# Calculated maximum atomic spin moments of crystals of space group P3m1

This exercise uses calculated data for 17 crystals of space group P3m1. The table gives maximum atomic spin moments, obtained with WC in SIESTA 5.4.2. The crystal structures were relaxed beforehand with PBEsol. Note on the mass column: it comes from the formula alone, not from the calculations.

| crystal | max. spin moment of an atom (μB) | mean atomic mass (u) |
|---|---|---|
| VMnSbAs | 2.8 | 75.6 |
| MnFePb4Te2Se4 | 4.5 | 125.9 |
| VMnPbAs | 2.8 | 97.0 |
| Co5Ru2Si2Ge2 | 1.3 | 63.5 |
| CoRu | 1.4 | 80.0 |
| MnFeCo4Ni2 | 2.4 | 58.0 |
| Co7Ag2Sn3 | 1.6 | 82.0 |
| Co7Au2Sn3 | 1.6 | 96.9 |
| Ti2Nb3CrN6 | 2.2 | 42.5 |
| Co7Pd2Sn3 | 1.7 | 81.8 |
| CdCu2O3 | 0.1 | 47.9 |
| CaZn5CdCo5 | 1.4 | 64.5 |
| MnPb2TeSe2 | 4.5 | 125.8 |
| FePb2TeSe2 | 3.4 | 126.0 |
| CaZn5CdFe5 | 2.4 | 63.2 |
| Zn5CuO6 | 0.0 | 40.5 |
| VMnBiAs | 2.9 | 97.4 |

The mean atomic mass and the maximum atomic spin moment go roughly hand in hand here. A higher mean atomic mass generally comes with a larger maximum atomic spin moment. An example against the trend is CoRu compared with MnFeCo4Ni2. With 80.0 u against 58.0 u, CoRu has the higher mean atomic mass. Its maximum atomic spin moment, however, is smaller: 1.4 μB against 2.4 μB. We now average the maximum atomic spin moment over two groups. For the 3 crystals that contain selenium, the mean is 4.1 μB. For all others it is 1.8 μB.